The table lists ionisation energy and electron affinity for 17 films with (010) faces, all calculated at the LDA level with CP2K. The crystal structures were relaxed beforehand with r2SCAN.

```
crystal            crystal structure    film  ionisation energy (eV)  electron affinity (eV)
Al2AsN(010)                       Cm   5.4 Å                   4.877                     3.8
In3SbAsP(010)                     Cm   4.4 Å                   5.239                     3.8
ZnCdHgTe3(010)                  Imm2   9.0 Å                   5.232                     4.1
Al2GaInSbAs3(010)                 Cm   8.3 Å                   5.141                     4.1
Cd3Te2Se(010)                   Imm2   6.7 Å                   5.591                     4.1
Ga3AlN4(010)                      Cm   6.3 Å                   6.183                     4.2
TlAgSe(010)                     Pnma   6.9 Å                   4.926                     4.2
ZnAsS(010)                      Pnma   3.7 Å                   5.153                     4.2
Ge2BiSbTe5(010)                   Cm  12.1 Å                   4.876                     4.3
BiSeI(010)                      Pnma   8.5 Å                   6.009                     4.3
Al2GaInSb4(010)                   Cm  11.0 Å                   4.868                     4.3
In3BiS6(010)                  P2_1/m   3.9 Å                   6.154                     4.4
GaIn2Sb3(010)                   Imm2  20.3 Å                   4.569                     4.5
FeAsSe(010)                   P2_1/c   5.8 Å                   4.808                     4.7
Al2Ga3InSb6(010)                  Cm   6.6 Å                   4.885                     4.8
In5AsP3N(010)                   Imm2   6.1 Å                   4.995                     4.9
Al2In2BP5(010)                    Cm   5.8 Å                   5.484                     5.1
```

Here the electron affinity gives no useful hint about the ionisation energy. The ionisation energy ranges from 4.569 eV for GaIn2Sb3(010) to 6.183 eV for Ga3AlN4(010). The 3 crystals that contain bismuth have a mean ionisation energy of 5.680 eV. The others average 5.139 eV.